# Calculated minimum direct gaps for crystals of space group P3m1 that contain sulfur

We consider 9 crystals of space group P3m1 that contain sulfur. Their minimum direct gaps were calculated with GPAW at the PBE+D3(BJ) level and are listed below. The geometries entering these calculations come from an earlier relaxation with PBE. Unlike the other columns, the mean atomic mass is not calculated but taken from the formula.

| crystal | minimum direct gap (eV) | mean atomic mass (u) |
|---|---|---|
| Zn2SeS | 1.4 | 60.45 |
| ZnCdSeS | 0.7 | 72.21 |
| ZnS | 2.0 | 48.72 |
| Cd3SeS2 | 0.6 | 80.05 |
| Cd3HgS4 | 0.6 | 83.26 |
| Mg3HgS4 | 1.3 | 50.22 |
| Zn2CdHgS4 | 0.7 | 71.50 |
| CdZnS2 | 1.3 | 60.48 |
| Mg2SeS | 2.5 | 39.91 |

Of the crystals in the table, 5 contain cadmium. Their mean minimum direct gap is 0.8 eV, and that of the others 1.8 eV. As the mean atomic mass increases, the minimum direct gap mostly decreases. An exception is Zn2SeS. Its mean atomic mass of 60.45 u exceeds the 50.22 u of Mg3HgS4, but its minimum direct gap, 1.4 eV, is larger than that of Mg3HgS4, 1.3 eV.